Using r2SCAN+rVV10 in the unnamed code, we calculated the maximum gap near the Fermi level and distance to the site's neighbours of 9 point defects in crystals that contain sulfur, and the results are collected in the table below.

```
crystal,crystal structure,defect,max. gap near the Fermi level (eV),mean distance to neighbours (Å)
WS2,P6_3/mmc,"25% Br, +2.4% biaxial strain in the (0001) plane",0.3,2.6978
GaIn3Se3S,–,"8.33% Pb, sheet",1.4,2.8506
RuS2,Pa-3,"Se-doped, cell of 48 atoms",0.8,2.3738
PbS,rock salt,3.7% Ir,0.5,2.4534
Ga3Se2S,P3m1,"P-doped, cell of 36 atoms",0.9,2.3261
Mo4Te5S3,Cm,16.7% As,0.4,2.5385
MoTeS,R3m,14.3% As,0.4,2.5391
WMoS4,P-3m1,"Br-doped, cell of 48 atoms",0.7,2.6464
Cu2ZnSnS4,I-4,"Se-doped, cell of 32 atoms",0.2,2.5999
```

The maximum gap near the Fermi level spans the range from 0.2 eV for Se-doped Cu2ZnSnS4 to 1.4 eV for GaIn3Se3S with 8.33% Pb. As far as this table goes, the distance to the site's neighbours and the maximum gap near the Fermi level seem to be unrelated.